# Outward shift of the neighbours, defect formation energy and maximum shift of a host atom of point defects in crystals that contain selenium

The values in the following table, the outward shift of the neighbours, defect formation energy and maximum shift of a host atom of 9 point defects in crystals that contain selenium, were obtained from PET-OMAD-S calculations in UPET.

| crystal | crystal structure | defect | mean outward shift of neighbours (Å) | defect formation energy (eV) | max. shift of a host atom (Å) |
|---|---|---|---|---|---|
| TiSe | Pnma | Ti-on-Se antisite, cell of 32 atoms | 0.028 | 7.1 | 0.18 |
| BiSbTeSe2 | – | Sb vacancy, sheet, cell of 19 atoms | −0.055 | 2.3 | 0.31 |
| SnPbSe2 | Cm | Se-on-Pb antisite (site 3 of 3), cell of 24 atoms | −0.013 | 1.9 | 0.23 |
| Sb2TeSe2 | – | Te-on-Sb antisite (next to 3 Se and 3 Te), sheet, cell of 35 atoms | −0.039 | 0.8 | 0.04 |
| Pb4TeSeS2 | P2/m | Te-on-S antisite (site 1 of 2), cell of 32 atoms | 0.144 | 0.8 | 0.16 |
| LiIn2CuSe4 | I-4 | Cu vacancy, cell of 31 atoms | −0.119 | 0.7 | 0.13 |
| AlGeAsSe | P4/mmm | As-on-Se antisite, cell of 32 atoms | −0.068 | 0.6 | 0.08 |
| ZnCd3SeS3 | P3m1 | Se-on-S antisite (site 2 of 3), cell of 32 atoms | 0.080 | 0.2 | 0.11 |
| ScBiTe2Se | – | Se-on-Te antisite (next to 2 Bi and 1 Sc), sheet, cell of 20 atoms | −0.026 | −0.4 | 0.09 |

On the whole, the maximum shift of a host atom is larger where the defect formation energy is higher, although the rule is not strict. One exception is the Te-on-Sb antisite in Sb2TeSe2, which has a higher defect formation energy than the Se-on-S antisite in ZnCd3SeS3 (0.8 eV against 0.2 eV) but a smaller maximum shift of a host atom (0.04 Å against 0.11 Å). The largest maximum shift of a host atom belongs to the Sb vacancy in BiSbTeSe2 (0.31 Å) and the smallest to the Te-on-Sb antisite in Sb2TeSe2 (0.04 Å).